# Table of volume per atom and band gap for crystals of space group Cm that contain oxygen

This table covers 11 crystals of space group Cm that contain oxygen. Its columns hold the volume per atom and band gap, which we obtain from PBEsol calculations in VASP. The column of mean atomic mass needs no calculation. We read it off the formula.

```json
[
  {"crystal": "FeHO2", "volume per atom (Å³)": 9.0, "band gap (eV)": 0.0, "mean atomic mass (u)": 22},
  {"crystal": "Ti2NbVO8", "volume per atom (Å³)": 12.2, "band gap (eV)": 0.0, "mean atomic mass (u)": 31},
  {"crystal": "LaTi2SbO6", "volume per atom (Å³)": 12.3, "band gap (eV)": 0.0, "mean atomic mass (u)": 45},
  {"crystal": "MgZn6SnO8", "volume per atom (Å³)": 12.5, "band gap (eV)": 0.0, "mean atomic mass (u)": 41},
  {"crystal": "VW2MoO10", "volume per atom (Å³)": 12.8, "band gap (eV)": 0.0, "mean atomic mass (u)": 48},
  {"crystal": "Na3Cu5O4", "volume per atom (Å³)": 13.7, "band gap (eV)": 0.8, "mean atomic mass (u)": 38},
  {"crystal": "ZrHfSnPb3O9", "volume per atom (Å³)": 14.1, "band gap (eV)": 3.0, "mean atomic mass (u)": 77},
  {"crystal": "La4C4SO3", "volume per atom (Å³)": 18.4, "band gap (eV)": 2.4, "mean atomic mass (u)": 57},
  {"crystal": "La2C2SO", "volume per atom (Å³)": 20.3, "band gap (eV)": 2.0, "mean atomic mass (u)": 58},
  {"crystal": "Mg2SnSe2O2", "volume per atom (Å³)": 21.3, "band gap (eV)": 0.2, "mean atomic mass (u)": 51},
  {"crystal": "Zn4Te3O", "volume per atom (Å³)": 24.3, "band gap (eV)": 0.9, "mean atomic mass (u)": 83}
]
```

The band gap and the mean atomic mass mostly go up together in this table. Compare Na3Cu5O4 and VW2MoO10. The band gap of Na3Cu5O4 is larger, 0.8 eV against 0.0 eV, but its mean atomic mass is lower: 38 u against 48 u.